I used UPET with PET-OMAD-S to calculate the density, formation energy and mean nearest-neighbour distance for 7 crystals of space group P6_3/mmc that contain scandium. The table gives the values I obtained. Unlike the other columns, the mean atomic mass comes from the formula and not from the calculations.

| crystal | mean atomic mass (u) | density (g/cm³) | formation energy (eV/atom) | mean nearest-neighbour distance (Å) |
|---|---|---|---|---|
| ScHf3 | 145 | 11.0 | -0.0090 | 3.092 |
| ScHfSi | 84 | 7.7 | -0.5742 | 2.749 |
| ScGaGe | 62 | 5.9 | -0.4741 | 2.684 |
| MgScGe | 47 | 4.2 | -0.4947 | 2.763 |
| ScN | 29 | 3.7 | -1.9654 | 2.131 |
| MgSc2N | 32 | 3.1 | -1.0947 | 2.449 |
| Mg2Sc | 31 | 2.3 | 0.0341 | 3.177 |

When I compared the formation energy with the mean nearest-neighbour distance, a higher formation energy was most of the time linked to a larger mean nearest-neighbour distance. For ScGaGe and ScHfSi, the relation is reversed. The formation energy of ScGaGe is higher (-0.4741 eV/atom against -0.5742 eV/atom), but its mean nearest-neighbour distance is smaller (2.684 Å against 2.749 Å).